For this sheet I ran r2SCAN calculations in GPAW on 10 crystals that contain oxygen. The table gives the resulting mean nearest-neighbour distance, band gap and density. I did not calculate the mean atomic mass. It is fixed by the chemical formula alone.

\begin{tabular}{lrrrr}
\hline
crystal & mean nearest-neighbour distance (Å) & mean atomic mass (u) & band gap (eV) & density (g/cm³) \\
\hline
SiO2 (P4\_12\_12) & 1.6223 & 20 & 6.394 & 2.3 \\
ZrSiO4 (F-43m) & 1.6809 & 31 & 5.470 & 2.2 \\
ScOF (P2\_1/c) & 2.0831 & 27 & 5.062 & 3.9 \\
Zr3Hf3Si2O16 (F222) & 1.9009 & 47 & 4.364 & 7.4 \\
ZrO2 (P2\_1/c) & 2.0797 & 41 & 4.154 & 5.8 \\
Sc3Zn2InO8 (R-3m) & 2.0483 & 36 & 3.565 & 5.0 \\
ScGa2InO6 (R3) & 1.9836 & 40 & 3.434 & 6.0 \\
RhAgO2 (R-3m) & 2.1963 & 61 & 0.327 & 8.4 \\
BaLaCuBO5 (P4bm) & 1.8616 & 48 & 0.000 & 6.1 \\
InCuO (P4\_322) & 1.9988 & 65 & 0.000 & 6.0 \\
\hline
\end{tabular}

Crystals with a higher mean atomic mass mostly have a smaller band gap. I note an exception in Zr3Hf3Si2O16 and Sc3Zn2InO8: Zr3Hf3Si2O16 has the higher mean atomic mass (47 u, against 36 u for Sc3Zn2InO8), while its band gap of 4.364 eV is larger than the 3.565 eV of Sc3Zn2InO8. Averaged over the 3 crystals that contain silicon, the band gap is 5.409 eV. The remaining crystals average 2.363 eV.